### Calculated density, formation energy and mean nearest-neighbour distance for crystals that contain chromium

I ran MACE-MPA-0 calculations in MACE 0.3.16 for 11 crystals that contain chromium, and the table gives their density, formation energy and mean nearest-neighbour distance.

```
crystal    structure  density (g/cm³)  formation energy (eV/atom)  mean nearest-neighbour distance (Å)
Cr6CdGe         Pm-3              8.0                      0.2519                                 2.25
CrSb       NiAs type              6.8                      0.0906                                 2.77
TaNb3Cr8        P3m1              8.6                     -0.0523                                 2.58
Cr3Mo3CN5       P3m1              7.6                     -0.2480                                 2.08
TiCrCN            Cm              6.0                     -0.7754                                 2.02
Nb4CrN5         R-3m              7.8                     -0.8374                                 2.17
CrWSi4          C2/m              7.5                     -0.3127                                 2.54
CrCoCuPb       F-43m             10.4                      0.4676                                 2.71
Cr3Si          Fm-3m              6.7                     -0.1665                                 2.45
CrPtSe2        P-3m1              8.8                     -0.1578                                 2.67
CrSb2         I4/mcm              7.8                      0.1569                                 2.87
```

At the top of the mean nearest-neighbour distance range is CrSb2 with 2.87 Å, and at the bottom is TiCrCN with 2.02 Å. Crystals with a larger mean nearest-neighbour distance mostly have a higher formation energy as well. Against this trend, CrPtSe2 has a formation energy of -0.1578 eV/atom, which is lower than the 0.2519 eV/atom of Cr6CdGe, although its mean nearest-neighbour distance of 2.67 Å is larger than the 2.25 Å of Cr6CdGe.